**On the band gaps of crystals with the wurtzite structure**

For 18 crystals with the wurtzite structure, the band gaps were calculated with revPBE in FLEUR, and the results are collected in the following table. The geometries had been obtained in advance by relaxation with PBEsol. No calculation enters the mean atomic mass, which is fixed by the formula of each crystal.

```
crystal  band gap (eV)  mean atomic mass (u)
BN               5.237                    12
MgO              3.608                    20
AlN              4.208                    20
AlP              2.010                    29
ZnO              0.890                    41
GaN              1.992                    42
GaP              1.465                    50
SiGe             0.506                    50
AlAs             1.796                    51
MoN              0.000                    55
CdO              0.000                    64
InN              0.000                    64
GaAs             0.484                    72
HfN              0.000                    96
ZnTe             1.468                    96
WN               0.000                    99
CdTe             0.905                   120
HgTe             0.000                   164
```

As a rule, though not without exceptions, the crystals with the larger band gaps are those with the lower mean atomic masses. An exception is provided by CdTe and MoN. The band gap is larger for CdTe, at 0.905 eV compared with 0.000 eV, yet the mean atomic mass of CdTe is higher, at 120 u compared with 55 u. Another deviation is observed for AlAs and ZnO. Of the two, the larger band gap belongs to AlAs, at 1.796 eV against 0.890 eV, whereas the mean atomic mass of AlAs is higher, at 51 u against 41 u. Of the crystals listed, 3 contain aluminium. Their mean band gap is 2.671 eV, against 1.104 eV for the others.